The table below lists the surface energy and mean nearest-neighbour distance of 10 films with (110) faces, all calculated with SevenNet-l3i5 in SevenNet.

```
crystal,crystal structure,film,surface energy (J/m²),mean nearest-neighbour distance (Å)
ScAuSn(110),half-Heusler,6.9 Å,0.781,2.7820
PtSn4(110),Ccce,8.4 Å,0.424,2.7290
TiFe2Sn(110),Heusler,4.2 Å,1.050,2.4775
AlNi(110),CsCl type,10.2 Å,1.497,2.4730
Ni2Cu3(110),I4/mmm,7.0 Å,1.738,2.4672
MnNiSb(110),half-Heusler,4.2 Å,1.373,2.4655
Fe(110),bcc,17.7 Å,1.515,2.4444
MnAlCoCu(110),P4mm,8.3 Å,1.466,2.4432
ZrN(110),rock salt,11.4 Å,2.251,2.2489
TaMoN(110),P4/nmm,6.5 Å,2.277,2.1087
```

Of the crystals listed, TaMoN(110) has the highest surface energy, at 2.277 J/m², whilst PtSn4(110) has the lowest, at 0.424 J/m². There is a general tendency in the table for a larger mean nearest-neighbour distance to go with a lower surface energy, although it does not hold for every pair. Ni2Cu3(110) goes against this: its mean nearest-neighbour distance is larger than that of MnAlCoCu(110) (2.4672 Å against 2.4432 Å), yet its surface energy is higher (1.738 J/m² against 1.466 J/m²). Of the crystals listed, 3 contain tin. Their mean surface energy is 0.752 J/m², whilst the others come to 1.731 J/m².